## Computed change in volume per atom and distance to the site's neighbours in iron-doped crystals

Each of the 12 iron-doped crystals below was calculated with MACE-MPA-0+D3(BJ) in MACE, and the table gives the resulting change in volume per atom and distance to the site's neighbours.

```
crystal   crystal structure                                                                defect  change in volume (%)  mean distance to neighbours (Å)
Ga4Te3S                  Cm                                            Fe-doped, cell of 32 atoms                 0.025                            2.506
WMoSe4                P-6m2                                            Fe-doped, cell of 24 atoms                -0.146                            2.412
Ga4Se3S                P3m1  Fe-doped, −2.4% biaxial strain in the (0001) plane, cell of 32 atoms                -0.983                            2.376
AlGa2As3               P3m1                                            Fe-doped, cell of 36 atoms                -0.710                            2.375
WMoSe2S2               P3m1                                            Fe-doped, cell of 24 atoms                -0.250                            2.356
MoSeS                 P-3m1                                            Fe-doped, cell of 36 atoms                 0.247                            2.307
WS2                P6_3/mmc                                            Fe-doped, cell of 24 atoms                -0.409                            2.303
WMoSeS3                P3m1                                            Fe-doped, cell of 24 atoms                -0.144                            2.291
BaZrO3     cubic perovskite                                            Fe-doped, cell of 40 atoms                -1.427                            2.075
K6MnO4               P6_3mc                                            Fe-doped, cell of 44 atoms                 0.164                            1.959
MnO2                 P4_2nm                                            Fe-doped, cell of 36 atoms                 0.571                            1.931
Al4C3                  R-3m                                            Fe-doped, cell of 49 atoms                -0.246                            1.874
```

In this table the change in volume per atom and the distance to the site's neighbours show no clear relation. Fe-doped WMoSe2S2 and Fe-doped Al4C3 have nearly the same change in volume per atom, -0.250 % and -0.246 %, yet their distances to the site's neighbours clearly differ: 2.356 Å and 1.874 Å. The largest change in volume per atom in the set belongs to Fe-doped MnO2 at 0.571 %, the smallest to Fe-doped BaZrO3 at -1.427 %.